**Point defects in crystals that contain tellurium: calculated maximum atomic spin moment and maximum gap near the Fermi level**

For 9 point defects in crystals that contain tellurium, the maximum atomic spin moment and maximum gap near the Fermi level given below were calculated with r2SCAN using the unnamed code.

```json
[
  {"crystal": "Cs2MnTe2", "crystal structure": "C2/c", "defect": "Rb-doped, cell of 30 atoms", "max. spin moment of an atom (μB)": 4.352, "max. gap near the Fermi level (eV)": 2.57},
  {"crystal": "YSiTe3", "crystal structure": "–", "defect": "Si-on-Te antisite, sheet, cell of 40 atoms", "max. spin moment of an atom (μB)": 0.564, "max. gap near the Fermi level (eV)": 1.02},
  {"crystal": "CdTe", "crystal structure": "zinc blende", "defect": "Bi-doped, cell of 32 atoms", "max. spin moment of an atom (μB)": 0.144, "max. gap near the Fermi level (eV)": 0.82},
  {"crystal": "AlAgTe2", "crystal structure": "I-42d", "defect": "Bi-doped, cell of 32 atoms", "max. spin moment of an atom (μB)": 0.257, "max. gap near the Fermi level (eV)": 1.00},
  {"crystal": "WTeSe", "crystal structure": "–", "defect": "W-on-Te antisite, sheet, cell of 36 atoms", "max. spin moment of an atom (μB)": 0.892, "max. gap near the Fermi level (eV)": 0.59},
  {"crystal": "ScSbTe2Se", "crystal structure": "–", "defect": "Te-on-Sb antisite, sheet, cell of 35 atoms", "max. spin moment of an atom (μB)": 0.202, "max. gap near the Fermi level (eV)": 0.53},
  {"crystal": "Ga2TeSe2", "crystal structure": "I4_1md", "defect": "As-doped, cell of 30 atoms", "max. spin moment of an atom (μB)": 0.450, "max. gap near the Fermi level (eV)": 1.67},
  {"crystal": "ZnAg2SiTe4", "crystal structure": "I-4", "defect": "12.5% Sb", "max. spin moment of an atom (μB)": 0.116, "max. gap near the Fermi level (eV)": 0.30},
  {"crystal": "Li2ZrTeO6", "crystal structure": "R3", "defect": "Zr vacancy, cell of 39 atoms", "max. spin moment of an atom (μB)": 0.682, "max. gap near the Fermi level (eV)": 2.25}
]
```

Comparing any two crystals, the one with the larger maximum gap near the Fermi level usually has the larger maximum atomic spin moment too. As-doped Ga2TeSe2 and the W-on-Te antisite in WTeSe go against this tendency: As-doped Ga2TeSe2 has the larger maximum gap near the Fermi level (1.67 eV against 0.59 eV), yet its maximum atomic spin moment, 0.450 μB, is smaller than that of the W-on-Te antisite in WTeSe, 0.892 μB. Among these crystals, ZnAg2SiTe4 with 12.5% Sb has the smallest maximum gap near the Fermi level, 0.30 eV, while that of Rb-doped Cs2MnTe2 is largest, 2.57 eV.